# Computed maximum shift of a host atom and defect formation energy for nitrogen interstitials

This table covers 10 nitrogen interstitials. The maximum shift of a host atom and defect formation energy shown for each were computed with SevenNet-0, and the runs were done in SevenNet.

```
crystal   crystal structure                            defect  max. shift of a host atom (Å)  defect formation energy (eV)
Cu                      fcc  N interstitial, cell of 28 atoms                           0.11                           2.3
In2Ni3S2               R-3m  N interstitial, cell of 29 atoms                           0.27                           2.1
CoSi2              fluorite  N interstitial, cell of 25 atoms                           0.33                           1.4
ZrN               rock salt  N interstitial, cell of 33 atoms                           0.36                           2.2
ZrCo2           cubic Laves  N interstitial, cell of 25 atoms                           0.45                          -0.4
AlB2N3               Cmc2_1  N interstitial, cell of 49 atoms                           0.47                           3.0
LiC6                 P6/mmm  N interstitial, cell of 43 atoms                           0.55                           5.0
BN              zinc blende  N interstitial, cell of 33 atoms                           0.59                           9.0
Si5GeN8                  Pm  N interstitial, cell of 43 atoms                           0.63                           4.3
RhIrO4                 Cmmm  N interstitial, cell of 25 atoms                           0.97                           3.5
```

Of all the crystals listed, the N interstitial in RhIrO4 has the largest maximum shift of a host atom (0.97 Å) and the N interstitial in Cu the smallest (0.11 Å). If you sort the crystals by defect formation energy, the maximum shift of a host atom mostly increases along with it, though a few crystals break the pattern. The trend does not hold for the N interstitial in Cu and the N interstitial in ZrCo2. With 2.3 eV against -0.4 eV, the N interstitial in Cu has the higher defect formation energy, and still its maximum shift of a host atom, at 0.11 Å, is smaller than that of the N interstitial in ZrCo2, at 0.45 Å.

These are neutral defects, and the energies assume that atoms are exchanged with the pure elements.